**Crystals of four elements compared by transverse speed of sound, Young's modulus and minimum optical phonon frequency**

We calculated the transverse speed of sound, Young's modulus and minimum optical phonon frequency of 13 crystals of four elements with Stillinger-Weber in LAMMPS, and the results are listed below.

| crystal | structure | transverse speed of sound (km/s) | Young's modulus (GPa) | min. optical phonon at Γ (cm⁻¹) |
|---|---|---|---|---|
| Zn3TeSeS | Imm2 | 2.61 | 91.11 | 88.57 |
| Zn5Hg2Te6Se | Imm2 | 1.75 | 52.76 | 29.84 |
| Cd2Hg3Te3Se2 | Cm | 1.60 | 49.21 | 43.49 |
| Cd5HgTe3Se3 | Cm | 1.91 | 58.48 | 57.26 |
| Hg3TeSeS | Imm2 | 1.45 | 46.18 | 49.52 |
| Zn2CdHgTe4 | Cm | 1.71 | 49.68 | 47.04 |
| ZnHg5SeS5 | P2 | 1.74 | 59.89 | 58.67 |
| ZnCd3HgSe5 | Cm | 2.13 | 72.20 | 52.93 |
| Cd6TeSe3S2 | P2 | 1.82 | 51.38 | 36.24 |
| ZnHg3SeS3 | Pm | 1.89 | 67.98 | 56.36 |
| ZnCd4Se2S3 | Imm2 | 2.59 | 87.23 | 67.64 |
| ZnCdHg2Te4 | P-42m | 1.57 | 46.01 | 56.28 |
| Cd4TeSeS2 | Cm | 2.40 | 78.29 | 69.99 |

The Young's modulus ranges from 46.01 GPa for ZnCdHg2Te4 up to 91.11 GPa for Zn3TeSeS. The Young's modulus and the transverse speed of sound mostly go up together in this table: a higher Young's modulus usually comes with a higher transverse speed of sound. Not all crystals follow this pattern. The Young's modulus is higher for ZnHg5SeS5 (59.89 GPa) than for Cd6TeSe3S2 (51.38 GPa), whereas the transverse speed of sound of ZnHg5SeS5 (1.74 km/s) is lower than that of Cd6TeSe3S2 (1.82 km/s). The 9 crystals that contain mercury have a mean Young's modulus of 55.82 GPa. The others average 77.00 GPa.